# Maximum shift of a host atom, outward shift of the neighbours and defect formation energy across point defects in crystals that contain mercury

The table lists maximum shift of a host atom, outward shift of the neighbours and defect formation energy for 15 point defects in crystals that contain mercury. All values were calculated with PET-MAD-S 1.6 in UPET.

```
crystal	crystal structure	defect	max. shift of a host atom (Å)	mean outward shift of neighbours (Å)	defect formation energy (eV)
HgCdSe2	R3m	Cd-on-Hg antisite, cell of 28 atoms	0.0	-0.021	-1.0
Ba2CuHgO4	P4/mmm	Hg-on-Ba antisite, cell of 32 atoms	0.1	0.001	6.5
LiHg2Bi	Heusler	Li vacancy, cell of 31 atoms	0.1	-0.105	0.8
Sr3Hg2	P4/mbm	Sr vacancy (6-fold site), cell of 29 atoms	0.2	0.088	1.6
Cd5HgS6	P3m1	Cd vacancy (site 3 of 5), cell of 35 atoms	0.2	-0.111	4.1
Cu6Hg3As4S12	R3	As vacancy (site 2 of 2), cell of 24 atoms	0.2	-0.042	1.7
HgCdTe2	R3m	Hg vacancy (site 1 of 2), cell of 31 atoms	0.3	-0.268	1.5
ZnHg2Te3	C2	Zn-on-Te antisite (4-fold site), −2% biaxial strain in the (100) plane, cell of 24 atoms	0.3	0.044	1.4
MgCd2Hg3Te6	P3m1	Cd vacancy (site 2 of 2), cell of 35 atoms	0.4	-0.246	2.5
LiHg3	P6_3/mmc	Li-on-Hg antisite, cell of 24 atoms	0.4	-0.080	-0.9
Zn6CdHgS8	P3m1	S vacancy (site 1 of 8), cell of 47 atoms	0.5	-0.380	2.3
MgHgS2	P-4m2	S vacancy, cell of 31 atoms	0.8	-0.267	2.3
Zn5HgTe6	P3m1	Te vacancy (site 4 of 6), cell of 35 atoms	0.8	-0.474	1.6
Hg2TeSe	R3m	Te vacancy, cell of 27 atoms	0.9	-0.462	1.4
Hg2SeS	P3m1	S vacancy, cell of 35 atoms	2.0	-0.121	1.3
```

The Sr vacancy in Sr3Hg2 has the largest outward shift of the neighbours in the table: 0.088 Å. The Te vacancy in Zn5HgTe6 has the smallest: -0.474 Å. Sorting by maximum shift of a host atom roughly reverses the order by outward shift of the neighbours. The crystals with a larger maximum shift of a host atom mostly show a smaller outward shift of the neighbours.

Not every pair fits. For the Zn-on-Te antisite in ZnHg2Te3, the maximum shift of a host atom is 0.3 Å, larger than the 0.1 Å of the Li vacancy in LiHg2Bi. Its outward shift of the neighbours of 0.044 Å is larger than the -0.105 Å of the Li vacancy in LiHg2Bi. Of the crystals listed, 5 contain tellurium. On average, their outward shift of the neighbours is -0.281 Å. For the others it is -0.104 Å.